## Computed mean nearest-neighbour distance and density for crystals of three elements

For 10 crystals of three elements I calculated mean nearest-neighbour distance and density with PBE. The runs were done in VASP 6.6.1, and the results are in the table. Note on the mass column: it is determined by the formula and involves no calculation.

```
crystal   structure  mean nearest-neighbour distance (Å)  density (g/cm³)  mean atomic mass (u)
AgSbTe2         R3m                               2.8397             5.46                121.21
TiNbAl2        P3m1                               2.8322             4.71                 48.68
ScRe6Ge6     P6/mmm                               2.6485            12.56                122.92
Zr3Mn8Al       P3m1                               2.5287             7.45                 61.68
Ga2In3N5       R-3m                               2.2565             7.84                 55.39
ZrWC2          R-3m                               2.2359            10.74                 74.77
Zr4HfO10       R-3m                               2.2069             7.01                 46.89
Mg5ZnO6       P-4m2                               1.9865             2.63                 23.57
AlBiO4       P3_121                               1.8171             4.97                 49.99
TiGe2O6        C222                               1.7609             2.95                 32.12
```

Mean nearest-neighbour distance ranges from 1.7609 Å for TiGe2O6 to 2.8397 Å for AgSbTe2. In most cases, the crystal with the larger mean nearest-neighbour distance also has the higher mean atomic mass. Compare TiNbAl2 with ZrWC2: mean nearest-neighbour distance 2.8322 Å against 2.2359 Å, so TiNbAl2 has the larger mean nearest-neighbour distance. Its mean atomic mass, 48.68 u, is still lower than the 74.77 u of ZrWC2.